Calculated distance to the site's neighbours and maximum gap near the Fermi level of point defects in crystals that contain aluminium

For 10 point defects in crystals that contain aluminium, we calculated distance to the site's neighbours and maximum gap near the Fermi level with PBEsol in VASP 6.6.1. The results are in the table.

| crystal | crystal structure | defect | mean distance to neighbours (Å) | max. gap near the Fermi level (eV) |
|---|---|---|---|---|
| AlGa5As4P2 | Pm | 12.5% Ge | 2.42 | 0.615 |
| Al3As2P | P3m1 | Ge-doped, +1.2% biaxial strain in the (0001) plane, cell of 24 atoms | 2.47 | 1.055 |
| GaAlP2 | R3m | C-doped, cell of 28 atoms | 2.01 | 1.379 |
| AlGa3Sb4 | Pmm2 | Sn-doped, cell of 32 atoms | 2.62 | 0.259 |
| Al2SbAs | R3m | P-doped, cell of 28 atoms | 2.39 | 0.723 |
| ScAlO3 | R32 | Ge-doped, cell of 40 atoms | 2.07 | 2.766 |
| LuAl3O6 | R3 | Ge-doped, cell of 40 atoms | 2.08 | 2.708 |
| Al6P5N | P31m | C-doped, cell of 36 atoms | 1.98 | 1.427 |
| Al3InO6 | Cm | 16.7% N | 2.07 | 2.812 |
| Al2InN3 | P3m1 | 6.25% Pb | 2.20 | 0.377 |

The distance to the site's neighbours is largest for Sn-doped AlGa3Sb4, with 2.62 Å, and smallest for C-doped Al6P5N, with 1.98 Å. Where the maximum gap near the Fermi level is larger, the distance to the site's neighbours is usually smaller. The trend fails for Ge-doped Al3As2P and Al2InN3 with 6.25% Pb. Ge-doped Al3As2P has the larger maximum gap near the Fermi level of the two, 1.055 eV against 0.377 eV. Still, its distance to the site's neighbours is larger, at 2.47 Å against 2.20 Å.